Density of states near the Fermi level and formation energy of crystals of three elements, computed values

The density of states near the Fermi level and formation energy of the 8 crystals of three elements in the following table are calculated values, obtained with rev-vdW-DF2 as implemented in Quantum ESPRESSO.

```json
[
  {"crystal": "Hf2TeS3", "structure": "P3m1", "DOS within 0.2 eV of the Fermi level (states/eV per atom)": 0.43, "formation energy (eV/atom)": -1.2999},
  {"crystal": "ZrMoCl4", "structure": "P2/m", "DOS within 0.2 eV of the Fermi level (states/eV per atom)": 0.32, "formation energy (eV/atom)": -1.2892},
  {"crystal": "HfWSe4", "structure": "P3m1", "DOS within 0.2 eV of the Fermi level (states/eV per atom)": 0.32, "formation energy (eV/atom)": -0.7529},
  {"crystal": "PtReS4", "structure": "C2/m", "DOS within 0.2 eV of the Fermi level (states/eV per atom)": 0.52, "formation energy (eV/atom)": -0.3544},
  {"crystal": "TlGeTe3", "structure": "P-31m", "DOS within 0.2 eV of the Fermi level (states/eV per atom)": 0.51, "formation energy (eV/atom)": -0.0291},
  {"crystal": "Hg2SeS", "structure": "Amm2", "DOS within 0.2 eV of the Fermi level (states/eV per atom)": 0.39, "formation energy (eV/atom)": -0.0011},
  {"crystal": "BeSiP2", "structure": "P-6m2", "DOS within 0.2 eV of the Fermi level (states/eV per atom)": 0.46, "formation energy (eV/atom)": 0.3835},
  {"crystal": "Te3CS", "structure": "Cm", "DOS within 0.2 eV of the Fermi level (states/eV per atom)": 0.26, "formation energy (eV/atom)": 0.6846}
]
```

The density of states near the Fermi level ranges from 0.26 states/eV per atom for Te3CS up to 0.52 states/eV per atom for PtReS4. Within this set, knowing the density of states near the Fermi level of a crystal says little about its formation energy.